**Results for crystals that contain tellurium: band gap, minimum optical phonon frequency and maximum zone-centre phonon frequency without LO shift**

We report the band gap, minimum optical phonon frequency and maximum zone-centre phonon frequency without LO shift of 6 crystals that contain tellurium. All values were computed with AM05 in VASP.

\begin{tabular}{lrrrr}
\hline
crystal & structure & band gap (eV) & min. optical phonon at Γ (cm⁻¹) & max. phonon at Γ, no LO shift (cm⁻¹) \\
\hline
MgTe & wurtzite & 2.4 & 39 & 257.25 \\
SnPb3Te4 & C2/m & 0.5 & 35 & 107.48 \\
CdTe & wurtzite & 0.7 & 28 & 140.94 \\
Ge2TeSe & P4/mmm & 0.0 & -105 & 95.99 \\
Mg3ZnTe4 & P-43m & 1.9 & 53 & 269.10 \\
AlCuTe2 & P3m1 & 0.0 & 35 & 356.92 \\
\hline
\end{tabular}

A higher minimum optical phonon frequency usually goes with a larger band gap in this set. The trend does not hold for AlCuTe2 and CdTe. AlCuTe2 has a minimum optical phonon frequency of 35 cm⁻¹, which is higher than the 28 cm⁻¹ of CdTe. Its band gap of 0.0 eV is still smaller than the 0.7 eV of CdTe.

Negative entries in the phonon table denote imaginary frequencies. An imaginary frequency indicates that the structure is not stable in this form.